Volume per atom, lattice parameter b and formation energy calculated for crystals of space group P2/m that contain antimony

In this example, 6 crystals of space group P2/m that contain antimony are compared. Their volume per atom, lattice parameter b and formation energy were calculated with PBE, using CP2K.

```
crystal        volume per atom (Å³)  b (Å)  formation energy (eV/atom)
AlSbP2Cl2                      23.2  3.966                       -0.31
CsK3Hg4Sb4                     38.4  4.939                       -0.37
CsK3Cd2Hg2Sb4                  38.4  4.929                       -0.38
CsK3Cd4Sb4                     38.2  4.898                       -0.40
TaSbO5                         14.4  3.865                       -1.84
Y4SbClO4                       18.6  3.897                       -2.90
```

For CsK3Hg4Sb4, the lattice parameter b is largest in the table, at 4.939 Å. For TaSbO5, it is smallest, at 3.865 Å. It can be seen that lattice parameter b and volume per atom mostly rise together: the crystals with a larger lattice parameter b usually have a larger volume per atom. A mean lattice parameter b of 4.922 Å is found for the 3 crystals that contain potassium, and one of 3.909 Å for all the others.

It should be kept in mind that slightly too large volumes, and hence slightly too low densities, are usually obtained with PBE.